For 19 crystals that contain cadmium, the following table gives the minimum direct gap, formation energy and mean nearest-neighbour distance. All values were calculated with r2SCAN+D3(BJ), using GPAW 26.7.0.

| crystal | structure | minimum direct gap (eV) | formation energy (eV/atom) | mean nearest-neighbour distance (Å) |
|---|---|---|---|---|
| CdTe | P3_121 | 0.8 | -0.44 | 2.84 |
| CdSe | NiAs type | 0.6 | -0.63 | 2.84 |
| HgCdTe2 | P-4m2 | 0.4 | -0.36 | 2.82 |
| CdTe | zinc blende | 1.2 | -0.52 | 2.81 |
| MgCdTe2 | R3m | 1.9 | -0.78 | 2.79 |
| CdSe | P6_3/mmc | 1.0 | -0.64 | 2.64 |
| CdSe | zinc blende | 1.1 | -0.73 | 2.64 |
| Cs2CdCl2F2 | P4/mmm | 4.5 | -2.36 | 2.63 |
| CdHgSeS | P3m1 | 0.3 | -0.51 | 2.57 |
| CdSnS2 | R3m | 1.0 | -0.47 | 2.53 |
| CdS | zinc blende | 1.5 | -0.84 | 2.53 |
| ZnCdSe2 | P-4m2 | 1.4 | -0.77 | 2.50 |
| ZnCdSe2 | P3m1 | 1.3 | -0.75 | 2.49 |
| ZnCdSe2 | R3m | 1.2 | -0.75 | 2.49 |
| AlCd2AuSe4 | I-42m | 0.7 | -0.64 | 2.48 |
| LiAlCd2Se4 | I-42m | 2.2 | -0.99 | 2.47 |
| ZnCd3Se2S2 | Cmm2 | 1.4 | -0.81 | 2.45 |
| ZnCdSeS | P3m1 | 1.2 | -0.80 | 2.44 |
| CdSnO2 | P4mm | 1.2 | -1.13 | 2.17 |

The minimum direct gap ranges from 0.3 eV for CdHgSeS to 4.5 eV for Cs2CdCl2F2. Crystals with a larger minimum direct gap mostly have a lower formation energy.

Not every pair fits, however. For MgCdTe2 and CdSnO2 the minimum direct gap is 1.9 eV and 1.2 eV, and the formation energy is -0.78 eV/atom and -1.13 eV/atom, so the larger minimum direct gap here goes with the higher formation energy. In the series CdS 1.5 eV, CdSe (zinc blende) 1.1 eV, CdTe (zinc blende) 1.2 eV, only one element changes, moving down its group, but the minimum direct gap neither rises nor falls all the way.